Using GPAW with TASK, the band gaps were computed for 7 crystals that contain antimony. The table below summarises the results. The crystal structures had been relaxed with HSE06 before these calculations were made. The column of mean atomic mass followed from the formula alone and was not part of the calculated results.

```
crystal      structure  mean atomic mass (u)  band gap (eV)
CuSbS2            Pnma                 62.36           1.32
ZnSiSbAs            Pc                 72.54           1.46
ZnSiSb2          I-42d                 84.25           1.29
AlSb       zinc blende                 74.37           2.15
ZnSiSbAs    I2_12_12_1                 72.54           1.23
ZnSiSbAs            C2                 72.54           1.19
CuAgSb2S4       Pmn2_1                 67.90           1.27
```

No clear relation between the mean atomic mass and the band gap was apparent in this table. Splitting the table gave a mean band gap of 1.29 eV for the 4 crystals that contain silicon and of 1.58 eV for the others.